Each of the 8 crystals of three elements below is given with its elastic constant C44, Debye temperature and elastic constant C13. These were calculated with PBEsol in Quantum ESPRESSO.

```
crystal,structure,C44 (GPa),elastic Debye temperature (K),C13 (GPa)
TaMoN,P3m1,103.1,410,257.91
GaAlN2,P4/mmm,253.1,890,173.68
GaInO3,R-3,68.1,492,120.29
LiNiO2,P4/mmm,113.3,734,102.18
NaMoO2,R-3m,93.5,613,87.34
Al4Sb3As,P-4m2,39.5,301,43.27
MgHgTe2,P3m1,9.8,149,25.97
NaSnAs,P6_3mc,13.2,220,16.95
```

The Debye temperature and the elastic constant C44 tend to go together. A higher Debye temperature usually comes with a higher elastic constant C44. An exception is GaInO3. It has a higher Debye temperature than TaMoN (492 K and 410 K), yet a lower elastic constant C44 (68.1 GPa and 103.1 GPa). The elastic constant C44 is highest for GaAlN2 (253.1 GPa) and lowest for MgHgTe2 (9.8 GPa).